The following table holds 9 point defects in crystals that contain molybdenum together with their outward shift of the neighbours, defect formation energy and maximum shift of a host atom, all calculated by me with PET-OMat-S in UPET 0.3.1.

| crystal | crystal structure | defect | mean outward shift of neighbours (Å) | defect formation energy (eV) | max. shift of a host atom (Å) |
|---|---|---|---|---|---|
| MoSi2C3 | P3m1 | C-on-Mo antisite (site 1 of 2), cell of 48 atoms | -0.43 | 2.0 | 0.668 |
| MgAlMo4 | C2/m | Mo-on-Mg antisite, cell of 36 atoms | -0.04 | -0.6 | 0.129 |
| WMo | C2/m | Mo vacancy (next to 4 Mo and 4 W), cell of 23 atoms | -0.02 | 3.3 | 0.028 |
| MoSiGe | I4mm | Mo vacancy, cell of 26 atoms | -0.01 | 3.0 | 0.115 |
| W2MoSi5Ge | Fmm2 | Si vacancy (next to 3 Ge, 3 Mo, 2 Si and 2 W), cell of 26 atoms | 0.00 | 1.8 | 0.172 |
| AlPtMo6 | Pm-3 | Pt-on-Al antisite, cell of 32 atoms | 0.01 | 0.9 | 0.013 |
| Zr2NbMoC4 | C2/m | Zr-on-Nb antisite, cell of 32 atoms | 0.04 | -0.6 | 0.039 |
| Al5Mo | P6_322 | Al-on-Mo antisite, cell of 48 atoms | 0.05 | 2.7 | 0.088 |
| TiMoN2 | P-3m1 | Ti vacancy, cell of 35 atoms | 0.05 | 3.2 | 0.124 |

In this table I find no clear relation between the defect formation energy and the outward shift of the neighbours.

All defects here are neutral. Their energies refer to atoms exchanged with the pure elements.